## Crystals that contain arsenic and their volume per atom and density

The table below covers 12 crystals that contain arsenic. The volume per atom and density in it were calculated with PBEsol, using VASP. Unlike the other values, the mean atomic mass doesn't come from a calculation. The formula fixes it.

<table>
<tr><th>crystal</th><th>structure</th><th>volume per atom (Å³)</th><th>mean atomic mass (u)</th><th>density (g/cm³)</th></tr>
<tr><td>CaLi2MgAsPO8</td><td>P3</td><td>10.87</td><td>22</td><td>3.40</td></tr>
<tr><td>Ba3AsPS8</td><td>P3m1</td><td>25.16</td><td>60</td><td>3.93</td></tr>
<tr><td>TaWMo2As4</td><td>P-6m2</td><td>20.23</td><td>107</td><td>8.79</td></tr>
<tr><td>In3B2As3P2</td><td>R3m</td><td>21.00</td><td>65</td><td>5.16</td></tr>
<tr><td>Al2B2SbAs3</td><td>Cm</td><td>19.08</td><td>53</td><td>4.59</td></tr>
<tr><td>BaCu2AsP</td><td>I4mm</td><td>19.31</td><td>74</td><td>6.37</td></tr>
<tr><td>Nb2AsNO</td><td>P2/m</td><td>18.02</td><td>58</td><td>5.36</td></tr>
<tr><td>As4Te3</td><td>C2/m</td><td>24.95</td><td>97</td><td>6.49</td></tr>
<tr><td>In5As2P3</td><td>C2</td><td>26.48</td><td>82</td><td>5.12</td></tr>
<tr><td>Cd2Ge2BiAs2P</td><td>C2</td><td>26.23</td><td>95</td><td>6.01</td></tr>
<tr><td>VZn2AsO7</td><td>Cm</td><td>11.98</td><td>34</td><td>4.65</td></tr>
<tr><td>Ba2Mn3As2O2</td><td>I4/mmm</td><td>17.34</td><td>69</td><td>6.61</td></tr>
</table>

The volume per atom spans from 10.87 Å³ for CaLi2MgAsPO8 up to 26.48 Å³ for In5As2P3. A crystal with a larger volume per atom here usually also has a higher mean atomic mass, though it isn't a strict rule.

If you compare Ba3AsPS8 with TaWMo2As4, it goes against the trend. Ba3AsPS8 has the larger volume per atom (25.16 Å³ against 20.23 Å³), and still its mean atomic mass (60 u) is lower than that of TaWMo2As4 (107 u). There is another exception in In3B2As3P2 and BaCu2AsP. Of the two, In3B2As3P2 has the larger volume per atom, 21.00 Å³ against 19.31 Å³, yet its mean atomic mass is lower than that of BaCu2AsP: 65 u compared with 74 u. For Ba3AsPS8 and As4Te3 the volume per atom hardly differs (25.16 Å³ and 24.95 Å³), while the mean atomic mass clearly does (60 u and 97 u). Take the 4 crystals that contain oxygen. Their mean volume per atom is 14.55 Å³. For the remaining crystals it's 22.80 Å³.